### Computed density of states near the Fermi level and volume per atom across crystals of two elements

The table lists the density of states near the Fermi level and volume per atom of 10 crystals of two elements, calculated with HSE06 in the unnamed plane-wave code. The column for mean atomic mass is derived from the formula, not from the calculations.

```
crystal   structure  DOS within 0.2 eV of the Fermi level (states/eV per atom)  mean atomic mass (u)  volume per atom (Å³)
Ni3Ge    Cu3Au type                                                       0.35                    62                 10.99
Ni3Mo          Pmmn                                                       0.46                    68                 11.43
NbO2       P4_2/mnm                                                       0.28                    42                 11.61
Ni3Sb      P6_3/mmc                                                       0.48                    74                 12.46
Cu8W         I4/mmm                                                       0.35                    77                 12.54
AlRu7        I4/mmm                                                       0.74                    92                 13.43
PtRh         P4/mmm                                                       1.25                   149                 14.29
Al3Rh2        P-3m1                                                       0.48                    57                 15.16
InCu2        P4/nmm                                                       0.28                    81                 16.01
ScSi2          Cmcm                                                       0.30                    34                 16.62
```

Of all crystals listed, ScSi2 has the largest volume per atom (16.62 Å³), while Ni3Ge has the smallest volume per atom (10.99 Å³). The mean atomic mass does not follow the volume per atom in any clear way here. A mean volume per atom of 11.63 Å³ is found for the 3 crystals that contain nickel, while the other crystals average 14.24 Å³.